**Computed density and effective hole mass of crystals of space group Cm that contain phosphorus**

Calculated values of the density and effective hole mass are reported for 10 crystals of space group Cm that contain phosphorus. All calculations were performed with SIESTA 5.4.2 at the PBEsol level.

| crystal | density (g/cm³) | hole mass (mₑ) |
|---|---|---|
| AlB3P4 | 2.76 | 0.33 |
| Al4GaP5 | 2.67 | 0.31 |
| Al2Ga3Sb2As2P | 4.60 | 0.26 |
| Al4SbAs2P | 3.56 | 0.24 |
| AlGa3P4 | 3.64 | 0.24 |
| AlGa3AsP3 | 3.96 | 0.20 |
| Al2In3As2P3 | 4.31 | 0.17 |
| Al2Ga3As4P | 4.37 | 0.17 |
| AlIn2AsP2 | 4.38 | 0.17 |
| Al2Ga3Sb3AsP | 4.70 | 0.11 |

- The upper end of the density range is occupied by Al2Ga3Sb3AsP (4.70 g/cm³) and the lower end by Al4GaP5 (2.67 g/cm³).
- Crystals with a larger effective hole mass tend to show a lower density.
- This tendency is not followed by Al2Ga3Sb2As2P and AlGa3AsP3. Although the effective hole mass of Al2Ga3Sb2As2P is larger (0.26 mₑ against 0.20 mₑ), its density of 4.60 g/cm³ is higher than the 3.96 g/cm³ of AlGa3AsP3.
- The mean density is 4.27 g/cm³ for the 7 members that contain arsenic and 3.02 g/cm³ for the remainder of the set.

Calculations of this kind do not indicate whether all of the listed crystals can be prepared, and some have been proposed only in theory.